# Formation energy and maximum atomic spin moment of crystals that contain gadolinium

Below, the table shows the formation energy and maximum atomic spin moment of 8 crystals that contain gadolinium, as we calculate them with PBE+U in VASP. We obtain the mean atomic mass from the formula, not from the calculations.

| crystal | structure | formation energy (eV/atom) | max. spin moment of an atom (μB) | mean atomic mass (u) |
|---|---|---|---|---|
| Gd3InAu2Pt | Pnma | -0.871 | 6.97 | 167.94 |
| GdZn2Ni9 | R-3m | -0.164 | 6.92 | 68.02 |
| Gd2Y6Rh5B12 | C2/m | -0.453 | 6.91 | 59.69 |
| GdPt3Ru3As4 | P-6m2 | -0.395 | 6.89 | 122.31 |
| CaGd2Se4 | Pnma | -2.167 | 6.87 | 95.78 |
| Cs3Gd2Br9 | R-3c | -2.249 | 6.86 | 102.31 |
| NaGdTiO4 | Pbcm | -3.352 | 6.84 | 41.73 |
| Gd2MoGeO8 | I-4 | -2.930 | 6.84 | 50.92 |

As a rule, the table shows a larger maximum atomic spin moment for crystals whose formation energy is higher. GdPt3Ru3As4 does not follow this trend. Its formation energy is higher than that of Gd3InAu2Pt (-0.395 eV/atom against -0.871 eV/atom), but its maximum atomic spin moment is smaller (6.89 μB against 6.97 μB).